**Crystals that contain vanadium: elastic constant C33 and bulk modulus**

Here we turn to 9 crystals that contain vanadium. Their elastic constant C33 and bulk modulus, as calculated with PET-OMat-S in UPET, are listed in the table that follows. The mean atomic mass listed in the table follows from the formula of each crystal and does not depend on the calculations.

| crystal | structure | mean atomic mass (u) | C33 (GPa) | bulk modulus (GPa) |
|---|---|---|---|---|
| Sr2NbVO6 | P4/mmm | 41.51 | 314 | 150.99 |
| V2NiPdSi2 | R3m | 53.86 | 190 | 140.98 |
| Hf2V4C5 | R-3m | 56.44 | 318 | 232.51 |
| VCrAs2 | P-3m1 | 63.20 | 250 | 74.54 |
| VW2Si3Ge3 | I4mm | 80.09 | 374 | 175.38 |
| LaEuVPO8 | I-4m2 | 41.73 | 263 | 96.01 |
| Ti3VWC5 | R3m | 43.84 | 474 | 269.35 |
| V3Ga2WC2 | P3m1 | 62.52 | 295 | 175.30 |
| VW2N3 | P-6 | 76.77 | 633 | 302.49 |

In most cases, a crystal with a higher bulk modulus also has a higher elastic constant C33, though this should be read as a tendency rather than a strict rule. Looking closely, V2NiPdSi2 and VCrAs2 do not fit the pattern. The bulk modulus is 140.98 GPa for V2NiPdSi2 and 74.54 GPa for VCrAs2, while the elastic constant C33 is 190 GPa for V2NiPdSi2 and 250 GPa for VCrAs2, so the elastic constant C33 of V2NiPdSi2 is lower. Of the crystals in the table, VW2N3 has the highest elastic constant C33, 633 GPa, and V2NiPdSi2 the lowest, 190 GPa.